The table below lists maximum atomic spin moment and maximum gap near the Fermi level for 15 point defects in crystals that contain magnesium, all calculated with PBEsol in GPAW 26.7.0. Before these calculations, all structures had been relaxed with PBE.

| crystal | crystal structure | defect | max. spin moment of an atom (μB) | max. gap near the Fermi level (eV) |
|---|---|---|---|---|
| MgZn7O8 | Pm | 7.14% Cu | 0.55 | 0.27 |
| MgTe2 | Pa-3 | I-doped, cell of 24 atoms | 0.27 | 0.45 |
| MgZnO2 | P3m1 | 16.7% N, +0.8% biaxial strain in the (0001) plane | 0.23 | 1.17 |
| MgAlGaO4 | Imma | Sb-doped, cell of 28 atoms | 0.24 | 1.32 |
| MgTe | Cmc2_1 | Bi-doped, +1.5% biaxial strain in the (10-10) plane, cell of 32 atoms | 0.21 | 1.41 |
| Rb3NaMg4F12 | Im-3m | Cu interstitial, cell of 41 atoms | 0.24 | 1.45 |
| MgGa2O4 | spinel | Cu-doped, cell of 28 atoms | 0.60 | 1.69 |
| Mg2NbAlO6 | R3 | 25% Au | 0.45 | 1.92 |
| Mg2TiO4 | Imma | Mg-on-Ti antisite, cell of 28 atoms | 0.19 | 2.39 |
| MgSiO3 | C2/m | Cu-doped, cell of 30 atoms | 0.64 | 2.46 |
| Mg2GeO4 | P-3m1 | Mg vacancy (site 2 of 2), cell of 27 atoms | 0.20 | 2.96 |
| MgCl2 | P4_2/mnm | S-doped, −1% biaxial strain in the (001) plane, cell of 24 atoms | 0.45 | 3.27 |
| Mg4NbAlO8 | I-4 | Mg vacancy, cell of 27 atoms | 0.42 | 3.39 |
| Mg5ZnO6 | C2/m | Mg vacancy (site 3 of 3), cell of 23 atoms | 0.17 | 3.42 |
| MgF2 | P4_2/mnm | Mg vacancy, cell of 23 atoms | 0.31 | 7.04 |

There is no obvious pattern linking maximum gap near the Fermi level to maximum atomic spin moment among these crystals. The maximum atomic spin moment of Cu-doped MgSiO3 is largest in the table at 0.64 μB, while that of the Mg vacancy in Mg5ZnO6 is smallest at 0.17 μB.